Films with (110) faces compared by band gap and ionisation energy

We report here the band gap and ionisation energy of 10 films with (110) faces. Each value comes from an r2SCAN calculation run in GPAW 26.7.0.

```
crystal        crystal structure             film  band gap (eV)  ionisation energy (eV)
Cs2PtBr6(110)              Fm-3m           15.0 Å            1.6                     6.7
Si3Ge(110)                  Cmcm  6.3 Å, H-capped            1.6                     5.0
AlP(110)             zinc blende            7.8 Å            1.8                     6.0
SrC2(110)                 I4/mmm            8.7 Å            2.1                     4.8
Sr2SeS(110)               P4/mmm           12.4 Å            2.9                     4.8
CuSi2N3(110)              Cmc2_1            4.7 Å            3.1                     5.5
SiC(110)             zinc blende  4.6 Å, H-capped            3.1                     5.4
Si3Sn(110)                  C2/m  3.9 Å, H-capped            3.3                     5.9
ZrHfO4(110)               I4_1/a            7.1 Å            4.1                     6.1
CsCl(110)              CsCl type            5.6 Å            5.1                     5.7
```

No clear connection between the ionisation energy and the band gap can be seen in these data.